For 11 crystals that contain tungsten, the table gives the formation energy and volume per atom as calculated with MACE-MPA-0. The calculations were run in MACE. The mean atomic mass in the table is not a result of the calculations. It follows directly from the chemical formula.

| crystal | structure | mean atomic mass (u) | formation energy (eV/atom) | volume per atom (Å³) |
|---|---|---|---|---|
| ZrW3Si5 | Cm | 87 | -0.227 | 14.98 |
| TaW7 | Cmmm | 183 | -0.026 | 16.29 |
| ZrHf2WN4 | P3m1 | 86 | -1.353 | 11.41 |
| Mn3Zn4W | P4/mmm | 76 | 0.163 | 14.01 |
| Ta7W | Im-3m | 181 | -0.019 | 17.92 |
| AgW3 | P2/m | 165 | 0.457 | 16.12 |
| Al12W | Im-3 | 39 | -0.084 | 16.50 |
| WMoSi3Ge | P4mm | 73 | -0.328 | 13.97 |
| NbVWSi6 | Fmm2 | 55 | -0.414 | 13.57 |
| NbWCN | R3m | 76 | -0.441 | 10.78 |
| MnW3 | R-3m | 152 | 0.082 | 15.22 |

The volume per atom ranges from 10.78 Å³ for NbWCN to 17.92 Å³ for Ta7W. Across most of the table, the crystals with a larger volume per atom are also the ones with a higher formation energy. One exception is Al12W compared with Mn3Zn4W: its volume per atom is larger, 16.50 Å³ against 14.01 Å³, but its formation energy of -0.084 eV/atom is lower than the 0.163 eV/atom of Mn3Zn4W.